**Lattice parameter b, lattice parameter a and Young's modulus of crystals of space group P2**

Using SevenNet-l3i5+D3(BJ) in SevenNet 0.13.0, we computed the lattice parameter b, lattice parameter a and Young's modulus of 14 crystals of space group P2. The table summarizes what came out.

| crystal | b (Å) | a (Å) | Young's modulus (GPa) |
|---|---|---|---|
| TiSiO4 | 5.23 | 5.750 | 37.44 |
| HfSiO4 | 5.52 | 5.869 | 36.31 |
| ZrHfTiSnO8 | 5.60 | 5.595 | 113.29 |
| ScTa2AlO8 | 5.61 | 4.670 | 206.69 |
| YScTa2O8 | 5.70 | 4.983 | 139.15 |
| LaScTa2O8 | 5.73 | 5.107 | 136.04 |
| HfTiF8 | 6.18 | 4.945 | 22.84 |
| ScVCl8 | 6.98 | 5.997 | 13.48 |
| ZrHfCl4F4 | 7.04 | 5.620 | 12.55 |
| ScNbCl8 | 7.22 | 6.163 | 16.76 |
| ScTaCl8 | 7.23 | 6.163 | 17.53 |
| ZrHfCl8 | 7.42 | 6.205 | 18.31 |
| HfTiBr8 | 7.67 | 6.416 | 14.36 |
| ZrHfI4Cl4 | 7.97 | 6.569 | 12.27 |

The table shows an inverse tendency between Young's modulus and lattice parameter b. A higher Young's modulus mostly comes with a smaller lattice parameter b. ZrHfCl8 and ScVCl8 go against this tendency. The Young's modulus of ZrHfCl8 (18.31 GPa) is higher than that of ScVCl8 (13.48 GPa), yet its lattice parameter b (7.42 Å) is larger than the lattice parameter b of ScVCl8 (6.98 Å). Of the crystals listed, ScTa2AlO8 has the highest Young's modulus (206.69 GPa) and ZrHfI4Cl4 has the lowest Young's modulus (12.27 GPa).